The values of mean nearest-neighbour distance and density in this table are calculated, not measured. They come from PBE runs in VASP for 14 crystals that contain arsenic. The mean atomic mass is given for reference. It follows from the formula alone.

```
crystal      structure  mean atomic mass (u)  mean nearest-neighbour distance (Å)  density (g/cm³)
Al3Ga3As5N        Pmm2                    57                                2.381            4.410
TaNbAsP           P3m1                    95                                2.565            9.388
Ga3In2As5          R3m                    81                                2.525            5.175
Cu8SbAs3          Amm2                    71                                2.514            7.866
Ta4As3P             C2                   122                                2.584           11.826
AlFe6AsN2        I-42m                    46                                2.003            7.355
Al2InAs2N         Imm2                    55                                2.278            4.550
Al3GaAs2P2         R3m                    45                                2.409            3.389
LiAg2AsO4        I-42m                    45                                1.959            5.428
GaIn5As4P2          Cm                    84                                2.577            5.051
Bi3SbAsClO4         Cm                    92                                2.360            7.800
ZrAs         NiAs type                    83                                2.764            6.555
TaMoAs3           C2/m                   100                                2.562            9.093
MgPtAs2            R3m                    92                                2.448            6.237
```

ZrAs has the largest mean nearest-neighbour distance in the table, at 2.764 Å. LiAg2AsO4 has the smallest, at 1.959 Å. The mean atomic mass and the mean nearest-neighbour distance tend to rise together. Some crystals do not follow this. Bi3SbAsClO4 and Cu8SbAs3 do not fit the tendency. The mean atomic mass is 92 u for Bi3SbAsClO4 and 71 u for Cu8SbAs3. The mean nearest-neighbour distance is 2.360 Å for Bi3SbAsClO4 and 2.514 Å for Cu8SbAs3, so the mean nearest-neighbour distance of Bi3SbAsClO4 is smaller. TaMoAs3 and ZrAs form a further exception. TaMoAs3 has the higher mean atomic mass, 100 u against 83 u, yet its mean nearest-neighbour distance is smaller, 2.562 Å against 2.764 Å.